## Debye temperature and elastic constant C33 across crystals of three elements

The table collects EAM results from LAMMPS 22 Jul 2025 for the Debye temperature and elastic constant C33 of 9 crystals of three elements.

| crystal | elastic Debye temperature (K) | C33 (GPa) |
|---|---|---|
| Fe3CoPt2 (P3m1) | 263 | 261.5 |
| Fe2Ni3Pt3 (P-4m2) | 276 | 230.1 |
| Ni2CuPt (P3m1) | 296 | 238.0 |
| Al2Ni5Pt (R-3m) | 297 | 257.8 |
| Fe4CoPd5 (P4/mmm) | 334 | 205.1 |
| NiCu6Pt (P4/mmm) | 337 | 187.8 |
| TaW2Mo (P4/mmm) | 359 | 408.5 |
| FeNi2Cu (R3m) | 391 | 281.0 |
| Fe6CoPt (P4/mmm) | 419 | 257.1 |

TaW2Mo has the highest elastic constant C33 in the table (408.5 GPa), and NiCu6Pt has the lowest elastic constant C33 (187.8 GPa). Across the table, the elastic constant C33 does not follow the Debye temperature in any clear way. The mean elastic constant C33 is 238.7 GPa among the 6 crystals that contain platinum and 298.2 GPa among the others.